## Comparing maximum gap near the Fermi level, defect formation energy and maximum shift of a host atom across point defects in crystals that contain nitrogen

The table lists the maximum gap near the Fermi level, defect formation energy and maximum shift of a host atom of 7 point defects in crystals that contain nitrogen. We calculate all values with PBEsol in Quantum ESPRESSO.

| crystal | crystal structure | defect | max. gap near the Fermi level (eV) | defect formation energy (eV) | max. shift of a host atom (Å) |
|---|---|---|---|---|---|
| GaAl3N4 | Pm-3m | Al-on-Ga antisite, cell of 32 atoms | 2.28 | -2.63 | 0.035 |
| Sc3AlN4 | Pmmm | Al-on-Sc antisite (site 2 of 2), +0.75% biaxial strain in the (100) plane, cell of 32 atoms | 0.36 | 2.28 | 0.081 |
| SiGe5N8 | R-3m | N vacancy (next to 3 Ge and 1 Si), cell of 27 atoms | 1.01 | 2.64 | 0.160 |
| Sc3GaIn4N8 | P3m1 | N vacancy (site 7 of 8), cell of 47 atoms | 0.47 | 4.30 | 0.184 |
| LiH2N | I-4 | Li vacancy (14-fold site), cell of 31 atoms | 2.83 | 3.43 | 0.501 |
| GaInN2 | P3m1 | In interstitial, cell of 37 atoms | 0.25 | 7.15 | 0.842 |
| Li3N | P6/mmm | N vacancy, cell of 31 atoms | 0.30 | 2.74 | 1.050 |

The defect formation energy ranges from -2.63 eV for the Al-on-Ga antisite in GaAl3N4 up to 7.15 eV for the In interstitial in GaInN2. As a rule, the table shows a higher defect formation energy for crystals whose maximum shift of a host atom is larger. Compared with the N vacancy in Sc3GaIn4N8, the N vacancy in Li3N goes against the trend. It has a larger maximum shift of a host atom, 1.050 Å instead of 0.184 Å, and still its defect formation energy of 2.74 eV is lower than the 4.30 eV of the N vacancy in Sc3GaIn4N8. The defect energies assume neutral defects and atoms exchanged with the pure elements.